## A table of crystals of four elements with their formation energy and mean nearest-neighbour distance

Let us work through a set of 18 crystals of four elements. Their formation energy and mean nearest-neighbour distance were calculated with GPAW 26.7.0 at the PBE level and are listed below. One column is different: the mean atomic mass is simply taken from the formula of each crystal.

```
crystal             formation energy (eV/atom)  mean nearest-neighbour distance (Å)  mean atomic mass (u)
CsTlIBr2 (P4/mmm)                        -1.14                                 3.24                 124.8
AlGa3Bi2As2 (P3m1)                       -0.12                                 2.58                 100.5
Hf4W2C3N3 (Pm)                           -0.90                                 2.21                  96.6
Co3Ru3WMo (P-6m2)                        -0.03                                 2.60                  95.0
LiY3Ag2Pd2 (R-3m)                        -0.25                                 2.84                  87.8
Li4Cu3Au3Ge2 (Cm)                        -0.25                                 2.63                  79.5
MnFeNi3Pd3 (P4mm)                        -0.10                                 2.57                  75.8
TiAl2Ni2W (Imm2)                         -0.38                                 2.54                  67.2
Zn3CdSe2S2 (P3m1)                        -0.72                                 2.42                  66.3
Sc3HfAl2Ga2 (C2/m)                       -0.46                                 2.95                  63.3
ZrHfTaO6 (P3m1)                          -3.00                                 2.18                  60.7
GaIn4CuS8 (F-43m)                        -0.54                                 2.43                  60.6
HfTi2NbN4 (P2/m)                         -1.51                                 2.17                  52.9
LuAl2GaS6 (R3)                           -1.10                                 2.43                  49.1
Hf2TiSi3C6 (Cm)                          -0.05                                 1.97                  46.8
Cs2ZrNi3F12 (R-3m)                       -2.53                                 2.12                  42.3
NaCuH2Se2 (Pccm)                         -0.26                                 1.91                  41.1
SiSnN2O (Cc)                             -0.85                                 1.75                  38.2
```

Of all the crystals listed, CsTlIBr2 has the largest mean nearest-neighbour distance, 3.24 Å, while SiSnN2O has the smallest, 1.75 Å. In most rows, the mean nearest-neighbour distance is larger when the mean atomic mass is higher. This is a tendency rather than a strict rule. A departure from this is found for Hf4W2C3N3 and Sc3HfAl2Ga2. Although the mean atomic mass of Hf4W2C3N3 is higher (96.6 u versus 63.3 u), its mean nearest-neighbour distance is smaller (2.21 Å versus 2.95 Å).

As always with such calculations, they do not show whether all of these crystals can be made, and some have only been studied on paper.